# Calculated transverse speed of sound, Young's modulus and Poisson's ratio of crystals of three elements

The values in this table are calculated transverse speed of sound, Young's modulus and Poisson's ratio for 10 crystals of three elements, obtained with PET-OMat-S as implemented in UPET 0.3.1.

```
crystal          transverse speed of sound (km/s)  Young's modulus (GPa)  Poisson's ratio
Al4PN3 (Amm2)                               5.148                 196.03           0.2671
TaNbP4 (Cm)                                 3.611                 219.13           0.2370
VMoGe4 (Pmc2_1)                             3.418                 220.98           0.2344
Al6SbAs5 (Cm)                               3.186                  94.54           0.2564
Ta3BeGa (Cmmm)                              2.637                 235.39           0.2733
TaAlCu2 (P4mm)                              2.380                 147.80           0.3306
CoNiMo (P3m1)                               2.344                 142.08           0.3779
TaNbO5 (Cm)                                 2.267                  62.05           0.3478
PtGeO2 (R-3m)                               2.090                 116.62           0.3621
NiAgSb2 (P-3m1)                             1.869                  76.49           0.3430
```

The Poisson's ratio and the transverse speed of sound tend to move in opposite directions: a higher Poisson's ratio usually goes with a lower transverse speed of sound. CoNiMo and NiAgSb2 go against this tendency. The Poisson's ratio of CoNiMo is higher (0.3779 against 0.3430), yet its transverse speed of sound is higher: 2.344 km/s against 1.869 km/s. Of all entries, CoNiMo has the highest Poisson's ratio (0.3779) and VMoGe4 the lowest (0.2344).